Calculated mean nearest-neighbour distance and formation energy for crystals of space group R3 that contain gold

Here we look at 11 crystals of space group R3 that contain gold. The table shows their mean nearest-neighbour distance and formation energy. We calculated these values with r2SCAN, using VASP. One column is different from the others. The mean atomic mass comes from the formula, not from the calculations.

| crystal | mean nearest-neighbour distance (Å) | mean atomic mass (u) | formation energy (eV/atom) |
|---|---|---|---|
| In6Ni2CuAg3Au3 | 2.685 | 119.0 | -0.0802 |
| MgBe4Au3 | 2.418 | 81.4 | -0.1149 |
| Be4InAu3 | 2.429 | 92.7 | 0.0129 |
| Cu3AuPd2Sn6 | 2.639 | 109.4 | -0.1937 |
| CuAgAu4Sn6 | 2.747 | 139.3 | -0.0696 |
| CuAuSn2 | 2.651 | 124.5 | -0.0614 |
| InAu4Bi | 2.876 | 185.3 | -0.0391 |
| Be4CdAu3 | 2.452 | 92.4 | -0.0189 |
| Au4SnSb | 2.861 | 171.4 | 0.0539 |
| In6NiCu2Ag3Au3 | 2.696 | 119.3 | -0.0813 |
| Cu3Au2PdSn6 | 2.638 | 116.9 | -0.1328 |

There is a tendency in the table. Crystals with a larger mean nearest-neighbour distance generally show a higher mean atomic mass. It holds for most crystals, but not necessarily for all. Not every crystal follows this trend. Compare In6Ni2CuAg3Au3 with CuAuSn2. In6Ni2CuAg3Au3 has the larger mean nearest-neighbour distance of the two, 2.685 Å against 2.651 Å. Yet its mean atomic mass is lower, 119.0 u against 124.5 u. Which crystal has the largest mean nearest-neighbour distance? The answer is InAu4Bi, with 2.876 Å. The smallest mean nearest-neighbour distance is found for MgBe4Au3, with 2.418 Å.